## Table: distance to the site's neighbours, change in volume per atom and substitution energy of point defects in crystals that contain tin

The table lists distance to the site's neighbours, change in volume per atom and substitution energy for 13 point defects in crystals that contain tin, calculated with PET-OMat-S in UPET.

```
crystal,crystal structure,defect,mean distance to neighbours (Å),change in volume (%),substitution energy (eV)
CdSi2SnO7,C2,"Bi-doped, cell of 33 atoms",2.13,5.177,7.131
SnO2,Pbcn,"Cd-doped, cell of 24 atoms",2.24,2.415,5.194
Si3Sn,R3m,"Co-doped, cell of 28 atoms",2.34,-2.009,1.402
Cu3AuSn4,C2/m,"Cd-doped, cell of 32 atoms",2.90,0.794,0.969
Cu2ZnSnS4,I-4,"Fe-doped, cell of 32 atoms",2.28,-2.189,0.551
MgCu4Sn,F-43m,"Sb-doped, cell of 24 atoms",2.99,0.509,0.325
Nb3Sn,Pm-3n,"Ga-doped, cell of 32 atoms",2.91,-0.886,0.112
CdSnSe2,P4/mmm,"In-doped, cell of 32 atoms",3.11,0.992,-0.012
CdCuAgSnSe4,I-4,"S-doped, cell of 40 atoms",2.49,-0.731,-0.037
AuSnSb,P2_13,"S-doped, cell of 24 atoms",2.68,-1.607,-0.083
Ge2SnTe2Se,P3m1,"Cl-doped, cell of 24 atoms",3.08,0.592,-0.196
Zn2Sn2Sb3As,C2,"Te-doped, cell of 32 atoms",2.89,0.731,-0.294
Au5Sn,R32,"Zr-doped, cell of 24 atoms",2.94,-0.344,-1.626
```

Knowing the substitution energy of a crystal here says little about its change in volume per atom. The change in volume per atom spans -2.189 % (Fe-doped Cu2ZnSnS4) to 5.177 % (Bi-doped CdSi2SnO7).